# Table of computed densities of states near the Fermi level for crystals that contain fluorine

The following table presents the densities of states near the Fermi level of 16 crystals that contain fluorine, as calculated with r2SCAN using VASP 6.6.1. The atomic positions and cell shapes were taken from earlier relaxations carried out with PBE. The mean atomic mass given in the table is not a result of the calculations. It follows directly from the chemical formula.

```
crystal     structure  mean atomic mass (u)  DOS within 0.2 eV of the Fermi level (states/eV per atom)
Hg2NF             R3m                 108.5                                                       0.27
Ba2Ir2N3F3       Fmm2                  75.8                                                       0.36
Cu3Br4F2       I4/mmm                  60.9                                                       0.68
CsAgF3         I4/mcm                  59.6                                                       0.22
Zr2HF           P-4m2                  50.6                                                       0.46
RbAgF3         I4/mcm                  50.1                                                       0.23
AgSnF6            P-1                  42.6                                                       0.59
KAgF3          I4/mcm                  40.8                                                       0.25
AgGeF6            P-1                  36.8                                                       0.62
MgPdF4           Cmmm                  34.5                                                       0.91
ZrCoF6          Fm-3m                  33.0                                                       0.91
ZrCrF6          Fm-3m                  32.2                                                       0.53
Ti3C2F          P-4m2                  31.1                                                       0.76
Ti2HF           P-4m2                  28.9                                                       0.48
Al3C2F          P-4m2                  20.7                                                       0.13
Li2F        CdI2 type                  11.0                                                       0.13
```

The values given here reveal no systematic dependence of the density of states near the Fermi level on the mean atomic mass. Descending one group of the periodic table in a single element gives the series KAgF3 0.25 states/eV per atom, RbAgF3 0.23 states/eV per atom, CsAgF3 0.22 states/eV per atom, along which the density of states near the Fermi level decreases throughout.